## Exercise: formation energy, volume per atom and net spin moment per atom of crystals that contain barium

Below are 12 crystals that contain barium. Their formation energy, volume per atom and net spin moment per atom were computed at the PBEsol level with VASP. The mean atomic mass is not a calculated result. It follows directly from the chemical formula.

```
crystal             mean atomic mass (u)  formation energy (eV/atom)  volume per atom (Å³)  net moment per atom (μB)
BaFe4Sb12 (Im-3)                   107.2                     -0.2558                  22.2                      0.11
Ba2CeMoO6 (P4/mmm)                  60.7                     -2.7767                  15.3                      0.13
BaMo2O6 (P-31m)                     47.2                     -2.3028                  15.0                      0.21
BaCaCoWO6 (F-43m)                   51.6                     -2.3520                  12.3                      0.30
Ba2LaRuO6 (C2/m)                    61.1                     -2.5021                  15.3                      0.30
Ba2SrRuSe6 (R-3)                    93.7                     -1.0528                  27.9                      0.21
Ba2FeCuO6 (Fm-3m)                   49.0                     -1.7091                  12.2                      0.36
Ba2FeNiF8 (Cm)                      45.1                     -2.8488                  14.6                      0.50
BaCaCr2O6 (P4/mmm)                  37.7                     -2.4466                  11.1                      0.39
BaFe2SnO6 (R32)                     46.4                     -1.6192                  11.3                      0.62
BaMnBiP (I4/mmm)                   108.1                     -0.6090                  26.2                      0.00
BaSc2FeO6 (R-3)                     37.9                     -2.6111                  13.0                      0.20
```

Look at the column for the volume per atom. Its largest entry, 27.9 Å³, is that of Ba2SrRuSe6. Its smallest entry, 11.1 Å³, is that of BaCaCr2O6. Compare any two crystals in the table. In most cases, the one with the larger volume per atom also has the higher mean atomic mass. Ba2FeNiF8 and Ba2FeCuO6 run against this tendency. Although Ba2FeNiF8 has the larger volume per atom (14.6 Å³, compared with 12.2 Å³ for Ba2FeCuO6), its mean atomic mass of 45.1 u is lower than the 49.0 u of Ba2FeCuO6. Of the crystals in the table, 8 contain oxygen. Their average volume per atom is 13.2 Å³. For the remaining crystals the average is 22.7 Å³.